I have now computed density, formation energy and mean nearest-neighbour distance for 18 crystals of space group C2/m that contain nitrogen with PET-MAD-S 1.6, running UPET 0.3.1, and the results are collected in the following table.

| crystal | density (g/cm³) | formation energy (eV/atom) | mean nearest-neighbour distance (Å) |
|---|---|---|---|
| ZrHf3N4 | 12.05 | −1.93 | 2.26 |
| YScInN3 | 6.24 | −1.37 | 2.27 |
| Zr4Hf2CN5 | 9.17 | −1.85 | 2.28 |
| Zr5NbN6 | 7.32 | −1.83 | 2.26 |
| ZrMoN2 | 7.87 | −1.10 | 2.19 |
| Sc4InN5 | 5.24 | −1.76 | 2.23 |
| HfW3N4 | 15.56 | −0.63 | 2.18 |
| MgCd2C3N6 | 4.13 | −0.32 | 1.50 |
| WMo5N6 | 10.36 | −0.48 | 2.17 |
| WMo2N3 | 11.58 | −0.45 | 2.17 |
| Al5InN6 | 5.13 | −1.13 | 2.00 |
| YSc5N6 | 4.64 | −2.15 | 2.21 |
| Nb2VN3 | 7.63 | −1.16 | 2.12 |
| Zr5TiN6 | 6.91 | −1.95 | 2.24 |
| Sc3AlGa2N6 | 5.22 | −1.38 | 2.06 |
| Ca2WN2 | 5.95 | −0.86 | 2.11 |
| YSc8Ga2InN12 | 5.26 | −1.62 | 2.21 |
| HfMo3N4 | 10.33 | −0.81 | 2.18 |

On the whole, a lower formation energy is mostly found in the crystals whose mean nearest-neighbour distance is larger. I note an exception in YScInN3 compared with YSc5N6: its mean nearest-neighbour distance is larger (2.27 Å versus 2.21 Å), while its formation energy is higher (−1.37 eV/atom versus −2.15 eV/atom). I see a further case with HfW3N4 and Sc3AlGa2N6: HfW3N4 has the larger mean nearest-neighbour distance (2.18 Å, compared with 2.06 Å for Sc3AlGa2N6), but its formation energy is higher, at −0.63 eV/atom against −1.38 eV/atom.